The shear modulus and longitudinal speed of sound of crystals of space group P-6m2 from calculation

For 10 crystals of space group P-6m2, the shear modulus and longitudinal speed of sound were computed at the PBEsol level with VASP 6.6.1. The values are given in the table.

| crystal | shear modulus (GPa) | longitudinal speed of sound (km/s) |
|---|---|---|
| Ta4NbC5 | 137.4 | 6.174 |
| Al2InCuO4 | 85.3 | 7.020 |
| WP2 | 84.3 | 5.698 |
| LuY2ScO6 | 68.1 | 6.465 |
| Sr2Au2AsP | 39.7 | 3.888 |
| Sc7Ti | 36.0 | 5.755 |
| Ba2Ag2BiAs | 26.8 | 3.331 |
| YMg | 15.3 | 4.068 |
| RbPb2AsBr2 | 13.4 | 2.772 |
| Na3Li3Sb2 | 12.8 | 3.819 |

The data showed a general tendency for the longitudinal speed of sound to be higher where the shear modulus was higher. One deviation concerned Ta4NbC5 and Al2InCuO4. Although Ta4NbC5 had the higher shear modulus, with 137.4 GPa against 85.3 GPa, its longitudinal speed of sound (6.174 km/s) was lower than that of Al2InCuO4 (7.020 km/s). Of the crystals listed, Al2InCuO4 had the highest longitudinal speed of sound (7.020 km/s) and RbPb2AsBr2 the lowest (2.772 km/s).